I computed the band gaps for 10 crystals of space group Cc with rSCAN, using VASP, and collect the results in the following table. I did not relax the structures again, as this had been done beforehand with PBEsol. Unlike the other columns, the mean atomic mass comes from the formula and not from any calculation.

| crystal | mean atomic mass (u) | band gap (eV) |
|---|---|---|
| TaNbB2 | 73.9 | 0.000 |
| ZrSnTe2S2 | 88.2 | 0.000 |
| ZrSnTeSeS2 | 80.1 | 0.000 |
| ZrSnSe2S2 | 72.0 | 0.193 |
| BiSbSe3 | 113.5 | 0.432 |
| GaBTeO2 | 48.0 | 1.262 |
| Al2AsP | 40.0 | 1.782 |
| TiSiN2O | 24.0 | 2.809 |
| Mg2SiSnO6 | 29.1 | 3.262 |
| Mg2SiGeO6 | 24.5 | 4.225 |

In most cases, the crystal with the higher mean atomic mass has the smaller band gap. Not every pair follows this. For BiSbSe3 the mean atomic mass is 113.5 u and for TaNbB2 it is 73.9 u, so BiSbSe3 has the higher mean atomic mass, yet the band gap of BiSbSe3, 0.432 eV, is larger than that of TaNbB2, 0.000 eV. The 3 crystals that contain silicon have a mean band gap of 3.432 eV. For the others the mean is 0.524 eV.